Below are outward shift of the neighbours and defect formation energy for 13 carbon vacancies in crystals that contain carbon. They come from calculations with MACE-MPA-0, carried out in MACE.

```
crystal   crystal structure                                              defect  mean outward shift of neighbours (Å)  defect formation energy (eV)
LaC2                 I4/mmm                         C vacancy, cell of 23 atoms                                 -0.47                         1.190
CaMgC2O6                R-3                         C vacancy, cell of 39 atoms                                 -0.24                         9.516
VSiC2                P6_3mc  C vacancy (next to 3 Si and 1 V), cell of 31 atoms                                 -0.12                         1.372
Nb2CO                  R-3m                         C vacancy, cell of 27 atoms                                 -0.09                         1.073
Si4SnC5                 R3m           C vacancy (site 4 of 5), cell of 39 atoms                                 -0.09                        -0.498
SiC             zinc blende                         C vacancy, cell of 53 atoms                                 -0.06                         3.164
Hf2NbCN2               P3m1                         C vacancy, cell of 23 atoms                                  0.04                         1.526
Si3GeC2                  C2           C vacancy (site 2 of 3), cell of 35 atoms                                  0.06                        -0.450
TaNbC2                 R-3m                         C vacancy, cell of 27 atoms                                  0.08                         0.079
Hf5C2N3                R-3m                         C vacancy, cell of 29 atoms                                  0.09                         2.014
ZrHfC2                 R-3m                         C vacancy, cell of 27 atoms                                  0.10                         1.124
MoSi4C5                P3m1           C vacancy (site 4 of 5), cell of 39 atoms                                  0.13                         2.423
Ge5C                  P-62m                         C vacancy, cell of 35 atoms                                  0.46                         0.043
```

Across these crystals, the outward shift of the neighbours does not follow the defect formation energy in any obvious way. The C vacancy in CaMgC2O6 has the highest defect formation energy here, at 9.516 eV, and the C vacancy in Si4SnC5 the lowest, at -0.498 eV.

The defects are neutral, and their energies are for atoms exchanged with the pure elements.